### Calculated longitudinal speed of sound and shear modulus of crystals that contain cadmium

Calculations with Stillinger-Weber in LAMMPS 22 Jul 2025 gave the longitudinal speed of sound and shear modulus of 14 crystals that contain cadmium, which are collected in the table below.

| crystal | structure | longitudinal speed of sound (km/s) | shear modulus (GPa) |
|---|---|---|---|
| ZnCd2Hg3Te6 | P1 | 3.1 | 17.2 |
| Zn2CdHgTe2Se2 | Pm | 3.7 | 23.4 |
| Cd5Se2S3 | I-4m2 | 4.5 | 36.9 |
| Zn2Cd3HgSe6 | Cm | 4.0 | 28.6 |
| ZnCdHg4Te6 | Cm | 3.0 | 16.3 |
| Zn4Cd6TeSe3S6 | P1 | 4.7 | 34.5 |
| Zn3CdTe3Se | P3m1 | 3.8 | 22.0 |
| Cd3Hg3TeSe2S3 | P31m | 3.7 | 25.7 |
| Zn3CdTe3S | Pmm2 | 4.3 | 25.7 |
| Cd6TeSe3S2 | Pm | 4.2 | 31.2 |
| ZnCd4S5 | Cm | 4.9 | 37.0 |
| Zn4CdS5 | I-4m2 | 5.1 | 26.2 |
| Cd4HgTe4Se | P1 | 3.4 | 20.2 |
| ZnCd2HgS4 | Amm2 | 4.5 | 32.8 |

No crystal in the table exceeded ZnCd4S5 in shear modulus (37.0 GPa), and none fell below ZnCdHg4Te6 (16.3 GPa). The longitudinal speed of sound and the shear modulus generally rose together: a higher longitudinal speed of sound mostly went with a higher shear modulus. Compared with Cd5Se2S3, Zn4CdS5 had a higher longitudinal speed of sound, 5.1 km/s against 4.5 km/s, and yet a lower shear modulus, 26.2 GPa against 36.9 GPa, contrary to the tendency. The tendency was likewise broken by Zn3CdTe3S relative to Zn2Cd3HgSe6. With 4.3 km/s, the longitudinal speed of sound of Zn3CdTe3S was higher than the 4.0 km/s of Zn2Cd3HgSe6, whereas the shear modulus of Zn3CdTe3S was lower, at 25.7 GPa compared with 28.6 GPa.